### Computed density, formation energy and effective electron mass for crystals that contain lead

Below are TPSS values of density, formation energy and effective electron mass for 11 crystals that contain lead, all calculated with VASP.

```
crystal           structure  density (g/cm³)  formation energy (eV/atom)  electron mass (mₑ)
HfPbO3     cubic perovskite            10.24                     -2.5983                0.26
HfTiPb2O6             Fm-3m             9.34                     -2.4938                0.80
SnPbO3     cubic perovskite             9.10                     -1.4284                0.24
ScTaPb2O6              Amm2             8.80                     -2.4193                0.78
TiSnPb2O6              I4mm             8.59                     -1.9532                0.32
ZrIn2PbO6               R32             7.56                     -1.8319                0.85
CdPbSe2                R-3m             7.55                     -0.5557                0.20
Ca2HfPbO6            P4/mmm             6.47                     -2.4133                0.22
Pb2SeS                 P3m1             6.29                     -0.4731                0.30
Si4GePbN8               R3m             6.10                     -0.2975                0.32
BaPbAsBr               Pmm2             4.30                     -0.8538                0.68
```

ZrIn2PbO6 has the largest effective electron mass (0.85 mₑ) and CdPbSe2 the smallest effective electron mass (0.20 mₑ). Compared across the table, effective electron mass and formation energy follow no evident pattern.